# Calculated work function, maximum atomic spin moment and density of states near the Fermi level of films with (100) faces

Below are the work function, maximum atomic spin moment and density of states near the Fermi level of 16 films with (100) faces. All values come from LDA calculations run in SIESTA. All structures come from an earlier relaxation with PBE.

| crystal | crystal structure | film | work function (eV) | max. spin moment of an atom (μB) | DOS within 0.2 eV of the Fermi level (states/eV per atom) |
|---|---|---|---|---|---|
| MnPBr(100) | Pca2_1 | 11.7 Å | 6.17 | 3.984 | 0.475 |
| VO2(100) | P4_2/mnm | 6.9 Å | 5.91 | 1.332 | 0.498 |
| Ni3Pt(100) | C2/m | 8.5 Å | 5.37 | 0.741 | 1.792 |
| Ni2Au(100) | C2/m | 19.6 Å | 5.31 | 0.666 | 1.635 |
| Ru3W3S2O10(100) | – | 10 Å, S at the surface | 5.07 | 0.529 | 0.446 |
| Mn3AsP2(100) | – | 8 Å, As at the surface | 4.93 | 2.740 | 0.860 |
| Mn3BP2(100) | – | 8 Å, B at the surface | 4.90 | 2.088 | 0.761 |
| Fe3Ni2Pt(100) | Cmmm | 5.5 Å | 4.74 | 3.159 | 1.071 |
| CrGeTe2(100) | Pnnm | 10.2 Å | 4.65 | 3.833 | 0.316 |
| Mn2GaSi(100) | Pmn2_1 | 3.8 Å | 4.62 | 2.830 | 0.856 |
| CoRuSi2(100) | P2_1 | 13.8 Å | 4.60 | 0.456 | 0.593 |
| HfCoNiSi2(100) | I-4m2 | 5.6 Å | 4.57 | 0.002 | 0.966 |
| Fe2Co5(100) | C2/m | 3.9 Å | 4.37 | 2.830 | 1.594 |
| FeCoNi(100) | I4mm | 3.7 Å | 4.34 | 2.947 | 1.361 |
| MnFe2Co3(100) | – | 8 Å, Mn at the surface | 3.85 | 4.023 | 0.975 |
| NaMnP(100) | P4/nmm | 5.6 Å | 3.07 | 2.840 | 0.615 |

Among these crystals, MnFe2Co3(100) has the largest maximum atomic spin moment (4.023 μB) and HfCoNiSi2(100) the smallest (0.002 μB). Here, work function seems unrelated to maximum atomic spin moment. Close in maximum atomic spin moment, at 2.830 μB and 2.840 μB, Mn2GaSi(100) and NaMnP(100) still lie well apart in work function, with 4.62 eV and 3.07 eV.